For 11 crystals of space group Pmm2 we now have formation energy, minimum direct gap and mean nearest-neighbour distance, calculated at the LDA level in VASP 6.6.1. They are all in the table.

| crystal | formation energy (eV/atom) | minimum direct gap (eV) | mean nearest-neighbour distance (Å) |
|---|---|---|---|
| Zr2HfTiO8 | −3.7450 | 2.815 | 1.9962 |
| KLaHf2O6 | −3.7033 | 3.610 | 2.1613 |
| BaSrHfTiO6 | −3.6645 | 2.529 | 2.0985 |
| BaSrZrTiO6 | −3.6115 | 2.473 | 2.0951 |
| KLaZr2O6 | −3.5991 | 3.339 | 2.1662 |
| ZrHfPb2O6 | −2.8706 | 2.494 | 2.1161 |
| SrTiSeO2 | −2.6145 | 1.038 | 2.1646 |
| Ti2SnPb3O9 | −2.3621 | 2.070 | 2.0221 |
| Ga6Sb2As3P | −0.2318 | 0.224 | 2.4650 |
| Al2Ga4Sb3P3 | −0.2263 | 0.250 | 2.4439 |
| In4AsP3 | −0.2099 | 0.313 | 2.5361 |

The mean nearest-neighbour distance of In4AsP3 is largest in the table at 2.5361 Å, while that of Zr2HfTiO8 is smallest at 1.9962 Å. In most cases the crystal with the larger mean nearest-neighbour distance also has the higher formation energy. Compare KLaHf2O6 with Ti2SnPb3O9: mean nearest-neighbour distance is 2.1613 Å and 2.0221 Å, formation energy is −3.7033 eV/atom and −2.3621 eV/atom. So KLaHf2O6 has the larger mean nearest-neighbour distance but the lower formation energy.